## Elastic constant C44, linear thermal expansion coefficient at 300 K and mean nearest-neighbour distance across crystals of the Cu3Au type

This entry covers 8 crystals of the Cu3Au type. Their elastic constant C44, linear thermal expansion coefficient at 300 K and mean nearest-neighbour distance come from PBEsol calculations run in Quantum ESPRESSO 7.5.

| crystal | C44 (GPa) | linear thermal expansion at 300 K (×10⁻⁶/K) | mean nearest-neighbour distance (Å) |
|---|---|---|---|
| HfIr3 | 227.8 | 6 | 2.7727 |
| TiIr3 | 253.6 | 7 | 2.7104 |
| ZrIr3 | 219.9 | 7 | 2.7804 |
| YPt3 | 106.5 | 10 | 2.8714 |
| ScPd3 | 97.2 | 11 | 2.7889 |
| YPd3 | 79.8 | 12 | 2.8706 |
| CaPb3 | 23.5 | 21 | 3.4410 |
| Al3Ag | 13.8 | 22 | 2.8510 |

The highest elastic constant C44 belongs to TiIr3, and the lowest to Al3Ag. A larger linear thermal expansion coefficient at 300 K tends to come with a lower elastic constant C44 in this table. It does not hold for TiIr3 and HfIr3. Here the crystal with the larger linear thermal expansion coefficient at 300 K, TiIr3 (7 ×10⁻⁶/K against 6 ×10⁻⁶/K), is also the one whose elastic constant C44 is higher (253.6 GPa against 227.8 GPa). The 3 crystals that contain iridium have a mean elastic constant C44 of 233.8 GPa, the others one of 64.2 GPa. The series TiIr3 253.6 GPa, ZrIr3 219.9 GPa, HfIr3 227.8 GPa shows no steady trend in the elastic constant C44 down the group.